Data memo: defect formation energy and density of states near the Fermi level of point defects in crystals that contain silicon

Below are calculated values of defect formation energy and density of states near the Fermi level for 13 point defects in crystals that contain silicon. All calculations used PBEsol in GPAW 26.7.0.

```
crystal     crystal structure                                                      defect  defect formation energy (eV)  DOS within 0.4 eV of the Fermi level (states/eV per atom)
SiGe5Sn2                  R3m          Ge-on-Sn antisite (next to 4 Ge), cell of 32 atoms                          -0.1                                                       0.07
Si3GeSnC3                P3m1                            H interstitial, cell of 33 atoms                           0.2                                                       0.10
SiGe2C                  P-4m2                          C-on-Si antisite, cell of 32 atoms                           0.6                                                       0.08
Si4GeC                   Imm2  C-on-Si antisite (next to 1 Ge and 3 Si), cell of 30 atoms                           1.1                                                       0.05
PdPt3Si2                 Amm2                  Pd vacancy (site 1 of 2), cell of 35 atoms                           1.2                                                       0.19
Al8Si3C3                   Cm                   C vacancy (site 3 of 3), cell of 27 atoms                           1.2                                                       0.27
Co3NiSi3Ge                 R3                                Si vacancy, cell of 31 atoms                           1.4                                                       0.37
YAlSi                    Cmcm                                Si vacancy, cell of 35 atoms                           1.7                                                       0.33
Si3Sn2                    R3m                  Si vacancy (site 2 of 6), cell of 29 atoms                           1.7                                                       0.21
Ti3TaSi4                 Pmmm                  Si vacancy (site 2 of 2), cell of 31 atoms                           2.2                                                       0.65
Si3Ge4Sn                 P3m1                  Si vacancy (site 1 of 3), cell of 31 atoms                           2.7                                                       0.19
MoSi4C5                  P3m1                   C vacancy (site 3 of 5), cell of 39 atoms                           2.9                                                       0.25
Pt2MoSi3               Pmc2_1                           Si interstitial, cell of 25 atoms                           3.4                                                       0.35
```

Sorting by density of states near the Fermi level shows a tendency: a higher density of states near the Fermi level is usually paired with a higher defect formation energy. The tendency does not hold for the Si vacancy in Co3NiSi3Ge and the Si vacancy in Si3Ge4Sn. Although the Si vacancy in Co3NiSi3Ge has the higher density of states near the Fermi level, 0.37 states/eV per atom against 0.19 states/eV per atom, its defect formation energy of 1.4 eV is lower than the 2.7 eV of the Si vacancy in Si3Ge4Sn. Defect energies are for neutral defects, with atoms exchanged with the pure elements.